For 6 crystals that contain gold, the table gives the density, maximum zone-centre phonon frequency without LO shift and mean nearest-neighbour distance as calculated with PBEsol in GPAW 26.7.0.

```
crystal               density (g/cm³)  max. phonon at Γ, no LO shift (cm⁻¹)  mean nearest-neighbour distance (Å)
GaInAu2S4 (I-42m)                 6.5                                 336.9                                2.386
TiCu2Au (P4/mmm)                 10.9                                 231.7                                2.634
YAlAu (half-Heusler)              7.5                                 214.8                                2.826
Na2Au2TeSe (P4mm)                 7.8                                 169.8                                2.903
CdAu (CsCl type)                 14.1                                 124.1                                2.874
Cd2AuSn (F-43m)                  10.6                                  97.6                                3.022
```

On the whole, the mean nearest-neighbour distance falls as the maximum zone-centre phonon frequency without LO shift rises, though not in every case. The tendency does not hold for Na2Au2TeSe and CdAu: the maximum zone-centre phonon frequency without LO shift of Na2Au2TeSe is higher (169.8 cm⁻¹ against 124.1 cm⁻¹), but its mean nearest-neighbour distance, 2.903 Å, is larger than that of CdAu, 2.874 Å. The maximum zone-centre phonon frequency without LO shift ranges from 97.6 cm⁻¹ for Cd2AuSn to 336.9 cm⁻¹ for GaInAu2S4.